Crystals of space group Pbam: refractive index, effective electron mass, static permittivity and minimum optical phonon frequency

Listed here are 6 crystals of space group Pbam together with their refractive index, effective electron mass, static permittivity and minimum optical phonon frequency. The values were computed with PBEsol in VASP 6.6.1.

| crystal | long-wavelength refractive index | electron mass (mₑ) | static relative permittivity | min. optical phonon at Γ (cm⁻¹) |
|---|---|---|---|---|
| Ba2PbO4 | 2.241 | 0.4 | 17 | 58.41 |
| Zn2SiO4 | 2.054 | 0.3 | 16 | 80.95 |
| Ca2PbO4 | 2.171 | 0.4 | 14 | 75.13 |
| Sr2PbO4 | 2.172 | 0.4 | 14 | 69.07 |
| Ta2O5 | 1.999 | 0.7 | 13 | 51.98 |
| Cs2HgS2 | 1.993 | 0.5 | 8 | 31.52 |

Among these crystals the effective electron mass is largest for Ta2O5 (0.7 mₑ) and smallest for Zn2SiO4 (0.3 mₑ). The data indicate that a smaller effective electron mass is usually found alongside a higher minimum optical phonon frequency. An exception is found in Ta2O5 and Cs2HgS2: the minimum optical phonon frequency of Ta2O5 is higher (51.98 cm⁻¹ against 31.52 cm⁻¹), but its effective electron mass of 0.7 mₑ is larger than the 0.5 mₑ of Cs2HgS2.